Minimum optical phonon frequency and density of crystals that contain tellurium

For 13 crystals that contain tellurium, we calculated the minimum optical phonon frequency and density with Stillinger-Weber, using LAMMPS. The results are collected in the table below.

```
crystal      structure  min. optical phonon at Γ (cm⁻¹)  density (g/cm³)
Zn2TeS            P3m1                               85             4.97
Cd4Te3Se          P3m1                               38             5.85
Zn2CdTe2Se       I-4m2                               71             5.68
Zn4TeSe3           R3m                               49             5.35
Zn4Te3Se         P-43m                               89             5.58
Hg4Te3Se         P-4m2                               37             8.14
Zn4CdTe4Se        Imm2                               49             5.67
CdTe            P6_422                               22             6.22
Hg6TeSe3S2        P3m1                               22             8.10
Cd5HgTe3S3        P3m1                               28             5.90
CdHg2Te2Se        Imm2                               47             7.39
Zn4TeS3           P3m1                               55             4.54
Zn3Cd3Te5Se         Cm                               48             5.78
```

In most cases, the crystal with the higher density has the lower minimum optical phonon frequency. Compare Zn4Te3Se and Zn4TeS3: Zn4Te3Se has a higher density, 5.58 g/cm³ against 4.54 g/cm³, and still its minimum optical phonon frequency of 89 cm⁻¹ is higher than the 55 cm⁻¹ of Zn4TeS3. Likewise, Zn2CdTe2Se has a higher density than Zn4TeSe3, at 5.68 g/cm³ compared with 5.35 g/cm³, and still its minimum optical phonon frequency is higher, with 71 cm⁻¹ for Zn2CdTe2Se against 49 cm⁻¹ for Zn4TeSe3. Zn4Te3Se and Zn4CdTe4Se have nearly the same density (5.58 g/cm³ and 5.67 g/cm³), but clearly different minimum optical phonon frequency: 89 cm⁻¹ against 49 cm⁻¹. Splitting the table helps here: 4 crystals contain mercury, with a mean density of 7.38 g/cm³, while the other crystals average 5.52 g/cm³. Not every crystal here is known to be makeable. Calculations of this kind cannot show that, and some of these crystals exist only on paper.